**Overview of the ionisation energy, electron affinity and band gap of films that contain sulfur**

For 9 films that contain sulfur, I calculated the ionisation energy, electron affinity and band gap with PBE+D4 as implemented in CP2K. The results are collected in the following table. All calculations used structures that had previously been relaxed with PBE.

```
crystal           crystal structure    film  ionisation energy (eV)  electron affinity (eV)  band gap (eV)
CsRbGa2S4(100)                   C2  14.1 Å                    4.80                    2.19          2.605
MgHg2SeS2(11-20)               P3m1   4.3 Å                    6.01                    3.87          2.139
Zn5Se3S2(100)                 I-4m2   6.0 Å                    5.64                    3.60          2.044
CuInS2(110)                   I-42d   3.9 Å                    5.35                    4.00          1.350
Hg2SeS(11-20)                  P3m1   6.5 Å                    5.73                    4.54          1.191
BaS2(010)                      C2/c   7.2 Å                    3.54                    2.42          1.125
Cd5Te2S3(100)                 I-4m2   6.6 Å                    5.13                    4.02          1.115
ZnCdHg2S4(010)                   Cm  10.3 Å                    5.81                    4.71          1.099
Al2CS(11-20)                   R-3m   9.6 Å                    4.79                    4.62          0.170
```

There is a general tendency for the band gap to be smaller when the electron affinity is larger. For MgHg2SeS2(11-20) and BaS2(010), the trend is reversed: MgHg2SeS2(11-20) has the larger electron affinity of the two (3.87 eV and 2.42 eV), but the band gap of MgHg2SeS2(11-20) (2.139 eV) is larger than that of BaS2(010) (1.125 eV). A similar electron affinity does not imply a similar band gap, as Hg2SeS(11-20) and Al2CS(11-20) show: their electron affinities are 4.54 eV and 4.62 eV, their band gaps 1.191 eV and 0.170 eV. The smallest band gap in this set is that of Al2CS(11-20) (0.170 eV), and the largest is that of CsRbGa2S4(100) (2.605 eV).